**A table of calculated density and volume per atom for crystals that contain tin**

Using VASP 6.6.1 and PBE, we determined the density and volume per atom of 14 crystals that contain tin. The table summarizes these results. Values of the mean atomic mass were taken from the formula of each crystal rather than from the calculations. It is known that PBE gives slightly larger volumes than measured, and hence slightly lower densities.

| crystal | structure | density (g/cm³) | mean atomic mass (u) | volume per atom (Å³) |
|---|---|---|---|---|
| Sn2SbCl | R-3m | 5.340 | 99 | 30.676 |
| KSn2Cl5 | I4/mcm | 3.195 | 57 | 29.482 |
| Si3Ge2Sn3 | R3m | 4.483 | 73 | 27.115 |
| Ca2ZrSnO6 | P4/mmm | 4.640 | 39 | 13.818 |
| MgSnSeS | P4/mmm | 4.511 | 64 | 23.382 |
| Sc2GeSnO6 | R3 | 4.889 | 38 | 12.813 |
| HfTiSnPbO6 | F-43m | 8.141 | 65 | 13.222 |
| YMn6Ge5Sn | P-6m2 | 7.630 | 69 | 15.075 |
| GaInSn4P2 | P-6m2 | 6.038 | 90 | 24.796 |
| SnPb3Se2S2 | Pmmm | 7.102 | 120 | 28.126 |
| ScNbSn2O6 | P4/mmm | 5.768 | 47 | 13.567 |
| Sn3PbSeS3 | P4/mmm | 5.829 | 92 | 26.299 |
| Si2GeSn | Pmm2 | 4.159 | 62 | 24.709 |
| Zr2NbSnTe8 | P2/m | 6.150 | 118 | 31.834 |

Across the table, the volume per atom and the mean atomic mass mostly increased together. One deviation concerned KSn2Cl5 and YMn6Ge5Sn. Although KSn2Cl5 had the larger volume per atom, with 29.482 Å³ against 15.075 Å³, its mean atomic mass (57 u) was lower than that of YMn6Ge5Sn (69 u).

Sn2SbCl and SnPb3Se2S2 formed a further exception: the volume per atom of Sn2SbCl was larger (30.676 Å³ against 28.126 Å³), whereas its mean atomic mass was lower (99 u against 120 u). A mean volume per atom of 13.355 Å³ was found for the 4 crystals that contain oxygen, and one of 26.149 Å³ for the rest. The extremes of the volume per atom were 31.834 Å³ for Zr2NbSnTe8 and 12.813 Å³ for Sc2GeSnO6.